Calculated values of minimum direct gap, surface energy, ionisation energy and electron affinity for films with (110) faces

This table collects calculated values of minimum direct gap, surface energy, ionisation energy and electron affinity for 8 films with (110) faces. The calculations used PBE as implemented in ABINIT.

```
crystal      crystal structure    film  minimum direct gap (eV)  surface energy (J/m²)  ionisation energy (eV)  electron affinity (eV)
Ba2Te3(110)             I4_1md   4.7 Å                     1.31                   0.24                   4.262                   3.041
KI(110)              CsCl type   6.1 Å                     3.12                   0.11                   5.115                   1.992
AlB2P3(110)             Cmc2_1  10.3 Å                     1.64                   1.10                   5.149                   4.105
AlAs(110)          zinc blende   8.1 Å                     1.68                   0.70                   5.364                   4.183
BP(110)            zinc blende   8.0 Å                     1.16                   1.97                   5.684                   5.125
AgGaS2(110)              I-42d   4.1 Å                     2.61                   0.28                   6.302                   3.865
SnS2(110)                I-42d  10.8 Å                     1.48                   0.49                   6.569                   5.089
SiO2(110)                I-42d  12.5 Å                     3.72                   1.91                   8.169                   4.477
```

Among these crystals, BP(110) reaches the highest surface energy. The crystal with the lowest surface energy is KI(110). As a rule, a higher surface energy goes with a larger electron affinity, though the rule need not hold for every pair. One exception is AlB2P3(110). Its surface energy of 1.10 J/m² exceeds the 0.49 J/m² of SnS2(110), but its electron affinity (4.105 eV) is smaller than that of SnS2(110) (5.089 eV).